The table below lists outward shift of the neighbours and maximum shift of a host atom for 15 point defects in crystals that contain cadmium, calculated with SevenNet-0 in SevenNet 0.13.0.

| crystal | crystal structure | defect | mean outward shift of neighbours (Å) | max. shift of a host atom (Å) |
|---|---|---|---|---|
| HfCdO3 | R3c | O vacancy, cell of 69 atoms | 0.15 | 0.29 |
| Cd2SeS | R-3m | Se-on-S antisite, cell of 28 atoms | 0.06 | 0.06 |
| Cd3Hg2SeS4 | R3m | Se-on-S antisite (site 3 of 4), cell of 30 atoms | 0.08 | 0.11 |
| Ga2CdO4 | spinel | Ga vacancy, cell of 27 atoms | 0.25 | 0.32 |
| CdHg2Te2Se | P3m1 | Se-on-Te antisite (next to 1 Cd and 3 Hg), cell of 24 atoms | -0.11 | 0.13 |
| ZnCd3S4 | P-43m | Zn-on-Cd antisite, cell of 32 atoms | -0.16 | 0.16 |
| CdPtF6 | R-3 | Pt vacancy, cell of 31 atoms | 0.59 | 0.64 |
| ZnCdO2 | Cm | O vacancy (site 4 of 6), cell of 35 atoms | 0.02 | 0.41 |
| MgZn2Cd3S6 | Cm | S-on-Cd antisite (site 3 of 3), cell of 24 atoms | -0.06 | 0.18 |
| CdHgS2 | R3m | S vacancy (next to 1 Cd and 3 Hg), cell of 27 atoms | -0.35 | 0.72 |
| CdSnF6 | R-3 | Sn-on-Cd antisite, cell of 32 atoms | 0.09 | 0.15 |
| TaGaCd2P4 | Pmm2 | Ga-on-Ta antisite, cell of 32 atoms | 0.04 | 0.10 |
| MgZn2Cd3O6 | P3m1 | O vacancy (site 4 of 6), cell of 35 atoms | 0.35 | 0.49 |
| GaInCdSe4 | I-4 | In-on-Cd antisite, cell of 35 atoms | -0.03 | 0.05 |
| MgZnCd2S4 | P3m1 | Cd-on-Zn antisite, +0.5% biaxial strain in the (0001) plane, cell of 32 atoms | 0.14 | 0.16 |

Of all entries, the S vacancy in CdHgS2 shows the largest maximum shift of a host atom and the In-on-Cd antisite in GaInCdSe4 the smallest: 0.72 Å against 0.05 Å. Knowing maximum shift of a host atom gives no clear indication of outward shift of the neighbours for these crystals. The 4 crystals that contain selenium have a mean maximum shift of a host atom of 0.09 Å. The others average 0.33 Å.